# Crystals of three elements compared by minimum optical phonon frequency, density, maximum zone-centre phonon frequency without LO shift and volume per atom

For 14 crystals of three elements, the table gives the minimum optical phonon frequency, density, maximum zone-centre phonon frequency without LO shift and volume per atom as calculated with PET-MAD-S 1.6 in UPET.

| crystal | min. optical phonon at Γ (cm⁻¹) | density (g/cm³) | max. phonon at Γ, no LO shift (cm⁻¹) | volume per atom (Å³) |
|---|---|---|---|---|
| GaInTe2 (I4/mcm) | −31.50 | 5.9 | 229.2 | 30.8 |
| Sn7Se5S2 (C2/m) | −60.09 | 5.7 | 182.6 | 26.6 |
| Si3Ge4Sn (P-4m2) | 61.33 | 4.4 | 397.3 | 23.1 |
| HfTiSe4 (Pc) | 63.93 | 6.9 | 259.7 | 21.7 |
| LiIn2Rh (Heusler) | 138.36 | 8.4 | 339.8 | 16.8 |
| HfTiSi (P6_3/mmc) | 117.59 | 8.4 | 322.7 | 16.7 |
| TaNbGe4 (P2) | 97.82 | 9.7 | 258.2 | 16.0 |
| HfTi5Si6 (Pmmm) | −38.90 | 5.4 | 388.6 | 15.0 |
| Cd2NF (R-3m) | 60.26 | 7.4 | 417.6 | 14.4 |
| WMoO6 (P4mm) | −178.35 | 5.5 | 992.1 | 14.1 |
| W2SeO9 (P4/mmm) | −263.52 | 6.3 | 933.8 | 13.0 |
| TaMoN2 (C2/m) | 92.87 | 12.1 | 560.6 | 10.4 |
| NbMo2N3 (P-3m1) | −134.88 | 8.8 | 487.4 | 10.3 |
| Ti2CN (P-3m1) | 233.15 | 5.1 | 722.1 | 9.8 |

WMoO6 has the highest maximum zone-centre phonon frequency without LO shift in the table, 992.1 cm⁻¹, and Sn7Se5S2 has the lowest maximum zone-centre phonon frequency without LO shift, 182.6 cm⁻¹. The maximum zone-centre phonon frequency without LO shift and the volume per atom mostly move in opposite directions in this table. The tendency fails for Si3Ge4Sn against TaNbGe4: the maximum zone-centre phonon frequency without LO shift of Si3Ge4Sn is higher (397.3 cm⁻¹ versus 258.2 cm⁻¹), and still its volume per atom is larger (23.1 Å³ versus 16.0 Å³). The 3 crystals that contain molybdenum have a mean maximum zone-centre phonon frequency without LO shift of 680.0 cm⁻¹, while the others average 404.7 cm⁻¹.

When the table shows a frequency below zero, it reports an imaginary mode. That mode signals that the structure is not stable as it stands.